Values of net spin moments per atom for crystals that contain oxygen

With LAK in VASP, the net spin moments per atom were calculated for 7 crystals that contain oxygen, and the table collects the results. Structural relaxation had been carried out separately, with PBE. The mean atomic mass is not a result of the calculations but follows from the formula.

```
crystal        structure  mean atomic mass (u)  net moment per atom (μB)
BaCaFe2O6         P4/mmm                 38.51                      0.80
Ru2PbAs2H2O10       C2/m                 42.42                      0.12
TaFePb2O6          Fm-3m                 74.72                      0.50
TiTaO4             I-4m2                 48.80                      0.14
CrO2              P4_2nm                 28.00                      0.00
KTiSO               Pmm2                 33.76                      0.25
Mn3SnO             P-4m2                 59.90                      0.00
```

Across these crystals, the net spin moment per atom gives no clear indication of the mean atomic mass.